We used VASP with RPBE+D4 to calculate the volume per atom and density of 7 crystals of two elements, and the table summarizes what came out. Unlike the other columns, the mean atomic mass comes straight from the chemical formula and was not calculated.

```
crystal            volume per atom (Å³)  density (g/cm³)  mean atomic mass (u)
Cu2O (Pn-3m)                      12.92              6.1                 47.70
FePt (P4/mmm)                     13.60             15.3                125.46
PtS2 (CdI2 type)                  16.31              8.8                 86.40
TaF3 (ReO3 type)                  17.72              5.6                 59.49
CdS (WC type)                     20.52              5.8                 72.23
MgS (zinc blende)                 22.22              2.1                 28.18
KI (rock salt)                    46.38              3.0                 83.00
```

KI stands out with the largest volume per atom, 46.38 Å³, whereas the smallest value, 12.92 Å³, is found for Cu2O. The density and the volume per atom broadly move in opposite directions: a higher density usually comes with a smaller volume per atom. FePt and Cu2O go against this tendency: with a density of 15.3 g/cm³, FePt exceeds Cu2O (6.1 g/cm³) in this respect, yet its volume per atom, 13.60 Å³, is larger than that of Cu2O, 12.92 Å³. The mean atomic mass of FePt is 125.46 u, against 47.70 u for Cu2O. Because density is this mass divided by the volume per atom, the heavier atoms make FePt the denser crystal even though each atom has more room.